Crystals that contain calcium: density and volume per atom

For 11 crystals that contain calcium, the table gives the density and volume per atom as PBE calculations in the unnamed code yield them. The calculations play no part in the mean atomic mass, which the formula already gives.

\begin{tabular}{lrrrr}
\hline
crystal & structure & density (g/cm³) & volume per atom (Å³) & mean atomic mass (u) \\
\hline
Ca5Ge2N6 & C2/c & 3.6 & 15.4 & 33.1 \\
Ca3ZrN3 & P3m1 & 3.5 & 17.3 & 36.2 \\
CaB6 & Pm-3m & 2.4 & 10.2 & 15.0 \\
CaNb & CsCl type & 4.5 & 24.8 & 66.5 \\
CaPtCl6 & Fm-3m & 2.8 & 32.8 & 56.0 \\
BaCaGe2 & P4/mmm & 4.7 & 28.6 & 80.7 \\
Ca3C8 & P6/mmm & 3.4 & 9.6 & 19.7 \\
CaNb & R-3m & 4.7 & 23.7 & 66.5 \\
Ca3SiSe & P6/mmm & 2.0 & 38.6 & 45.5 \\
CaOs & P4/mmm & 10.0 & 19.0 & 115.2 \\
Ca2F3 & R-3m & 2.4 & 18.8 & 27.4 \\
\hline
\end{tabular}

Crystals with a higher density tend to have a higher mean atomic mass as well. Compare Ca3C8 with Ca3SiSe: the density of Ca3C8, 3.4 g/cm³, exceeds that of Ca3SiSe, 2.0 g/cm³, yet the mean atomic mass of Ca3C8, 19.7 u, is lower than the 45.5 u of Ca3SiSe. Ca3SiSe has heavier atoms than Ca3C8 and is still the less dense crystal. Each atom occupies 38.6 Å³ on average, compared with 9.6 Å³, and this accounts for the difference. We also find the reverse behaviour for Ca5Ge2N6 and CaPtCl6: the density of Ca5Ge2N6 (3.6 g/cm³) is higher than that of CaPtCl6 (2.8 g/cm³), but the mean atomic mass of Ca5Ge2N6 (33.1 u) is lower than that of CaPtCl6 (56.0 u). The lower density of CaPtCl6 compared with Ca5Ge2N6 comes from a larger volume per atom: 32.8 Å³, against 15.4 Å³. This outweighs the heavier atoms of CaPtCl6. CaOs has the highest density in the table, 10.0 g/cm³, and Ca3SiSe the lowest, 2.0 g/cm³.